Computed mean nearest-neighbour distance and density of selected crystals that contain aluminium

Listed below are the mean nearest-neighbour distance and density of 13 crystals that contain aluminium. All values were obtained from PBE calculations in VASP 6.6.1.

| crystal | structure | mean nearest-neighbour distance (Å) | density (g/cm³) |
|---|---|---|---|
| MgAl2S4 | spinel | 2.4326 | 2.56 |
| Al3InSb2P2 | Pmm2 | 2.5176 | 3.92 |
| Al9Ru2 | P2_1/c | 2.5223 | 4.07 |
| AlInAsP | R3m | 2.4527 | 4.12 |
| YTiAl2O6 | P-3m1 | 1.9353 | 4.31 |
| Al2GaSb3 | Cm | 2.6941 | 4.49 |
| Al7Pt | R-3m | 2.7446 | 4.90 |
| AlInSe3 | C2/m | 2.5721 | 5.00 |
| Al2GaInSe6 | R3 | 2.5795 | 5.20 |
| YAl6Cu6 | Immm | 2.6026 | 5.49 |
| ZrAl2PbSe6 | I-42m | 2.6241 | 5.94 |
| YAlIn2N4 | I-4m2 | 2.1785 | 6.64 |
| HfTaAlC | P-6m2 | 2.3950 | 10.72 |

Al7Pt has the largest mean nearest-neighbour distance of all entries, 2.7446 Å, while YTiAl2O6 has the smallest mean nearest-neighbour distance, 1.9353 Å. The data give no indication of a systematic dependence of the density on the mean nearest-neighbour distance. PBE commonly overestimates volumes by a small amount, which lowers the calculated densities slightly.